# Point defects in crystals that contain molybdenum compared by density of states near the Fermi level, maximum shift of a host atom and outward shift of the neighbours

This covers 13 point defects in crystals that contain molybdenum. The density of states near the Fermi level, maximum shift of a host atom and outward shift of the neighbours in the table were all obtained from PBE calculations in Quantum ESPRESSO 7.5.

```
crystal    crystal structure                                                                  defect  DOS within 0.4 eV of the Fermi level (states/eV per atom)  max. shift of a host atom (Å)  mean outward shift of neighbours (Å)
ZrMoSi                  Fmmm                                            Mo vacancy, cell of 23 atoms                                                       0.68                            0.1                                  0.00
Ta2Mo2CN3               P3m1                       Mo-on-Ta antisite (next to 6 N), cell of 32 atoms                                                       0.32                            0.1                                 −0.01
TiMo3N4                P-6m2                     N vacancy (next to 3 Mo and 3 Ti), cell of 31 atoms                                                       0.47                            0.1                                  0.06
Mo3B2                 P4/mbm                              Mo vacancy (6-fold site), cell of 29 atoms                                                       0.52                            0.1                                 −0.03
Ru6WMo                 P-6m2                              Ru vacancy (site 1 of 2), cell of 23 atoms                                                       1.02                            0.0                                 −0.01
TiMoC2                  R-3m                                     Mo-on-Ti antisite, cell of 28 atoms                                                       0.38                            0.0                                  0.01
WMo                   P4/mmm  Mo vacancy, +0.75% biaxial strain in the (001) plane, cell of 31 atoms                                                       0.53                            0.0                                 −0.02
WMoN2                   P3m1                               N vacancy (site 1 of 4), cell of 31 atoms                                                       0.43                            0.0                                 −0.03
WMoSi3Ge                P4mm                                      W-on-Ge antisite, cell of 24 atoms                                                       0.32                            0.0                                  0.00
GaMo6Sb                 Pm-3                                     Mo-on-Ga antisite, cell of 32 atoms                                                       0.65                            0.0                                  0.01
ZrMo2            cubic Laves                                            Zr vacancy, cell of 23 atoms                                                       0.86                            0.0                                 −0.01
TaMoN2                  Pmm2                                     Ta-on-Mo antisite, cell of 32 atoms                                                       0.37                            0.0                                 −0.01
WMoSi2                 P-6m2                                      Mo-on-W antisite, cell of 36 atoms                                                       0.39                            0.0                                 −0.01
```

Averaged over the 4 crystals that contain nitrogen, the density of states near the Fermi level is 0.40 states/eV per atom, compared with 0.59 states/eV per atom for the others. As far as this table goes, the outward shift of the neighbours doesn't follow the density of states near the Fermi level in any consistent way.